The table below lists the work function and density of states near the Fermi level of 13 films that contain silicon, as calculated with vdW-DF-C09 in SIESTA. The geometries were taken from an earlier relaxation with PBE.

| crystal | crystal structure | film | work function (eV) | DOS within 0.2 eV of the Fermi level (states/eV per atom) |
|---|---|---|---|---|
| TiSi(001) | Pnma | 7.5 Å | 3.891 | 1.05 |
| LaCoSi(100) | P4/nmm | 6.1 Å | 2.646 | 0.93 |
| TiSiGe(010) | Imm2 | 5.2 Å | 4.126 | 0.76 |
| NbPd2MoSi2(100) | Pmn2_1 | 7.4 Å | 4.384 | 0.73 |
| ScVSi4(110) | F222 | 8.4 Å | 3.631 | 0.72 |
| HfVSi4(010) | Amm2 | 5.4 Å | 4.426 | 0.71 |
| Ta2NbSi6(001) | C222 | 13.2 Å | 4.202 | 0.67 |
| Ti2Si3Ge(100) | C2 | 6.4 Å | 4.167 | 0.64 |
| ZrHfSi4(100) | Pmma | 3.7 Å | 4.143 | 0.59 |
| NiIrSi2(100) | Pmn2_1 | 7.0 Å | 4.813 | 0.50 |
| CoNiSi2(100) | Pmn2_1 | 7.9 Å | 4.531 | 0.48 |
| NiSi(100) | Pnma | 13.0 Å | 4.831 | 0.44 |
| MoSi3C4(11-20) | P3m1 | 7.8 Å | 4.816 | 0.27 |

The smallest work function was calculated for LaCoSi(100), 2.646 eV, whereas NiSi(100) reaches the largest work function in the set, 4.831 eV. When the crystals are compared in pairs, the one with the higher density of states near the Fermi level usually has the smaller work function. A counterexample is NbPd2MoSi2(100), whose density of states near the Fermi level (0.73 states/eV per atom) is higher than that of ZrHfSi4(100) (0.59 states/eV per atom) but whose work function (4.384 eV) is larger than the value for ZrHfSi4(100) (4.143 eV). For the subset of 3 crystals that contain nickel, the average work function amounts to 4.725 eV, whereas the other crystals average 4.043 eV.